**Point defects in crystals that contain hafnium and their gap between filled and empty levels and maximum atomic spin moment**

So what's in the table: 9 point defects in crystals that contain hafnium, with gap between filled and empty levels and maximum atomic spin moment for each, worked out using HSE06@PBE in GPAW. The atomic positions and cells were relaxed with r2SCAN first.

| crystal | crystal structure | defect | gap between filled and empty levels (eV) | max. spin moment of an atom (μB) |
|---|---|---|---|---|
| HfS2 | I-42d | Nb-doped, cell of 30 atoms | 0.846 | 0.525 |
| HfSiC2 | R3m | La-doped, cell of 28 atoms | 1.196 | 0.215 |
| HfSF2 | P4/mmm | F vacancy, cell of 31 atoms | 1.433 | 0.165 |
| ZrHfO4 | P-4m2 | Zr vacancy, cell of 23 atoms | 1.909 | 0.435 |
| HfSnO4 | Pmn2_1 | 12.5% N | 2.017 | 0.287 |
| Mg2Hf3O8 | P6_3mc | Hf vacancy, cell of 25 atoms | 2.042 | 0.389 |
| ZrHfGe2O8 | I-4 | Ge vacancy (site 1 of 2), cell of 23 atoms | 2.075 | 0.449 |
| Zr3HfO8 | Pmm2 | 12.5% N | 2.549 | 0.273 |
| HfGeO4 | I4_1/a | N-doped, cell of 24 atoms | 2.636 | 0.276 |

As far as this table goes, gap between filled and empty levels and maximum atomic spin moment look unrelated. The range of gap between filled and empty levels runs from 0.846 eV for Nb-doped HfS2 up to 2.636 eV for N-doped HfGeO4. Of the crystals listed, 6 contain oxygen. Their gap between filled and empty levels averages 2.205 eV, against 1.158 eV for the remaining ones.